### Computed densities for crystals that contain germanium

For 11 crystals that contain germanium, the densities given below were obtained from PBEsol calculations carried out in Quantum ESPRESSO 7.5. The mean atomic mass listed in the table is obtained from the formula and does not depend on the calculations.

| crystal | structure | density (g/cm³) | mean atomic mass (u) |
|---|---|---|---|
| Ti2PdPtGe2 | P-4m2 | 8.777 | 90.4 |
| GeS2 | P3_121 | 3.359 | 45.6 |
| Pd2Ge | P-62m | 10.712 | 95.2 |
| ZrSi2GeO8 | I-42m | 5.013 | 29.0 |
| Si9Ge | I-4m2 | 2.667 | 32.5 |
| Mg4GePb | P4/mmm | 4.361 | 62.8 |
| Ba3Al3SiGe2H3 | R3 | 4.497 | 55.8 |
| Ru2SiGe | P2_1 | 9.328 | 75.7 |
| ZrTiSiGe | Pmmm | 6.039 | 60.0 |
| TaW3Si3Ge | Pmm2 | 12.359 | 111.2 |
| Ge4SeS3 | Cmmm | 4.924 | 58.2 |

The density ranges from 2.667 g/cm³ for Si9Ge to 12.359 g/cm³ for TaW3Si3Ge. Mean atomic mass and density are positively correlated in this set: crystals whose mean atomic mass is higher mostly have a higher density. Compared with ZrSi2GeO8, Mg4GePb combines a higher mean atomic mass (62.8 u versus 29.0 u) with a lower density (4.361 g/cm³ versus 5.013 g/cm³), contrary to the tendency stated above. The lower density of Mg4GePb compared with ZrSi2GeO8, despite its heavier atoms, follows from its volume per atom of 23.9 Å³, against 9.6 Å³. Density being mean atomic mass over volume per atom, no other factor is involved.